The maximum shift of a host atom, maximum atomic spin moment, defect formation energy and maximum gap near the Fermi level of 10 point defects in crystals that contain oxygen were calculated with PBE in the unnamed code, and the results are collected in the following table.

```
crystal,crystal structure,defect,max. shift of a host atom (Å),max. spin moment of an atom (μB),defect formation energy (eV),max. gap near the Fermi level (eV)
SiO2,Pna2_1,"Cu interstitial, cell of 25 atoms",0.14,0.20,4.0,1.444
ScAgO2,P6_3/mmc,"Sc vacancy, cell of 31 atoms",0.20,0.31,12.2,1.965
SnSiO4,P-42_1m,"Si vacancy, cell of 23 atoms",0.21,0.49,13.0,1.966
MgZnO2,P-4m2,"Zn vacancy, cell of 31 atoms",0.26,0.28,5.8,2.038
GeSnO4,P2_1/c,"Ge vacancy, cell of 35 atoms",0.33,0.45,11.2,1.076
LaYTa2O8,C2,"Y-on-Ta antisite (site 1 of 2), cell of 24 atoms",0.33,0.36,4.0,4.107
ScInCdO4,R3m,"In vacancy, cell of 27 atoms",0.35,0.47,8.1,1.393
Al2O3,C2/m,"Al vacancy (6-fold site), cell of 29 atoms",0.37,0.42,12.2,4.609
RbLuSO,R3m,"Rb interstitial, cell of 29 atoms",0.70,0.02,4.6,1.965
LaYGeO5,Pc,"H interstitial, cell of 33 atoms",0.85,0.13,2.0,2.295
```

A larger maximum atomic spin moment is, for most entries, accompanied by a higher defect formation energy. The In vacancy in ScInCdO4 and the Sc vacancy in ScAgO2 run counter to this tendency. With 0.47 μB, the In vacancy in ScInCdO4 has a larger maximum atomic spin moment than the Sc vacancy in ScAgO2 with 0.31 μB, but a lower defect formation energy: 8.1 eV compared with 12.2 eV. The maximum atomic spin moment ranges from 0.02 μB for the Rb interstitial in RbLuSO to 0.49 μB for the Si vacancy in SnSiO4.

The pure elements serve as the reference for the exchanged atoms, and all defects are neutral.